### Surface energy relative to the bulk and H2, electron affinity and minimum direct gap of films with (010) faces that contain tin

The table below lists the surface energy relative to the bulk and H2, electron affinity and minimum direct gap of 9 films with (010) faces that contain tin, calculated with PBEsol in GPAW.

\begin{tabular}{lrrrrr}
\hline
crystal & crystal structure & film & surface energy against bulk and H2 (J/m²) & electron affinity (eV) & minimum direct gap (eV) \\
\hline
Ge2SnC3(010) & Imm2 & 5.0 Å, H-capped & -0.26 & 1.928 & 2.545 \\
Si3Ge2Sn(010) & Imm2 & 6.0 Å, H-capped & 0.26 & 3.499 & 1.011 \\
Ge5Sn(010) & Imm2 & 6.2 Å, H-capped & 0.37 & 3.761 & 0.979 \\
SiGe4Sn(010) & Imm2 & 8.2 Å, H-capped & 0.34 & 3.571 & 0.784 \\
SiGe2Sn(010) & Fmm2 & 9.9 Å, H-capped & 0.46 & 3.918 & 0.745 \\
Si3GeSn2(010) & Imm2 & 8.3 Å, H-capped & 0.28 & 3.755 & 0.635 \\
Si3Sn(010) & Fmm2 & 19.2 Å, H-capped & 0.32 & 3.954 & 0.435 \\
Si2Sn(010) & Imm2 & 18.4 Å, H-capped & 0.32 & 3.967 & 0.422 \\
Si5Sn(010) & Imm2 & 17.8 Å, H-capped & 0.19 & 3.841 & 0.416 \\
\hline
\end{tabular}

Crystals with a larger electron affinity tend to have a smaller minimum direct gap, although the trend is not perfect. Si3Sn(010) and Si5Sn(010) go against this tendency. The electron affinity is larger for Si3Sn(010) (3.954 eV) than for Si5Sn(010) (3.841 eV), whereas the minimum direct gap of Si3Sn(010), 0.435 eV, is larger than that of Si5Sn(010), 0.416 eV. The largest minimum direct gap here is that of Ge2SnC3(010), 2.545 eV, and the smallest is found for Si5Sn(010), 0.416 eV.